Listed here are volume per atom and density for 10 crystals with the bcc structure. The values were obtained from calculations with PBE+SOC in VASP.

| crystal | volume per atom (Å³) | density (g/cm³) |
|---|---|---|
| Mg | 22.9 | 1.76 |
| Rb | 90.7 | 1.56 |
| Rh | 14.5 | 11.79 |
| Te | 28.9 | 7.33 |
| Sb | 27.2 | 7.44 |
| La | 37.7 | 6.12 |
| Mo | 15.8 | 10.08 |
| Pb | 32.2 | 10.69 |
| Ta | 18.3 | 16.41 |
| Cs | 122.5 | 1.80 |

At the top of the range in volume per atom stands Cs with 122.5 Å³. At the bottom stands Rh with 14.5 Å³. In general, the volume per atom is smaller where the density is higher. One exception is given by Pb and Mg, with values of density of 10.69 g/cm³ and 1.76 g/cm³ and values of volume per atom of 32.2 Å³ and 22.9 Å³. Here the crystal with the higher density, Pb, has the larger volume per atom. Although more room is taken up per atom in Pb than in Mg, Pb is the denser crystal. Its atoms are heavier on average (207 u against 24 u), and density is the mean atomic mass divided by the volume per atom.